Computed mean nearest-neighbour distance, band gap, energy above the bulk and layer spacing across sheets that contain selenium

The following table gathers 12 sheets that contain selenium, together with their mean nearest-neighbour distance, band gap, energy above the bulk and layer spacing as calculated at the HSE06+D3 level in VASP.

| crystal | form | mean nearest-neighbour distance (Å) | band gap (eV) | energy above the bulk (J/m²) | layer spacing (Å) |
|---|---|---|---|---|---|
| BiSe2 | 2 layers | 2.5566 | 1.604 | 0.394 | 5.099 |
| SbSe2 | 2 layers | 2.4919 | 1.475 | 0.299 | 5.316 |
| AsSe2 | 2 layers | 2.3634 | 2.309 | 0.215 | 5.322 |
| Mo2SeS3 | 3 layers | 2.4008 | 1.334 | 0.379 | 6.346 |
| ZrSn3Se8 | 2 layers | 2.6871 | 0.790 | 0.226 | 6.381 |
| Ga2Se5 | 2 layers | 2.4158 | 2.205 | 0.205 | 6.394 |
| HfSe2 | 4 layers | 2.6612 | 1.121 | 0.230 | 6.526 |
| Al2Se5 | 2 layers | 2.4041 | 2.309 | 0.194 | 6.539 |
| Mo4Se7S | 2 layers | 2.4642 | 1.850 | 0.355 | 6.554 |
| MgPSe3 | 2 layers | 2.2948 | 3.080 | 0.209 | 6.919 |
| AlIn2Se3 | 2 layers | 2.4925 | 2.363 | 0.181 | 8.547 |
| Mg2Al2Se5 | 2 layers | 2.4508 | 2.247 | 0.194 | 16.064 |

- If you plot the layer spacing against the energy above the bulk, most points follow a falling trend, so a higher energy above the bulk usually means a smaller layer spacing.
- Contrary to this tendency, Mo4Se7S has a higher energy above the bulk than AsSe2 (0.355 J/m² against 0.215 J/m²), while its layer spacing is larger (6.554 Å against 5.322 Å).
- Another counterexample is found in Mo2SeS3 and SbSe2, since Mo2SeS3 has the higher energy above the bulk of the two (0.379 J/m², compared with 0.299 J/m² for SbSe2) and yet its layer spacing, 6.346 Å, is larger than the 5.316 Å of SbSe2.
- The 3 crystals that contain aluminium have a mean layer spacing of 10.383 Å, while the others average 6.095 Å.
- The layer spacing ranges from 5.099 Å for BiSe2 up to 16.064 Å for Mg2Al2Se5.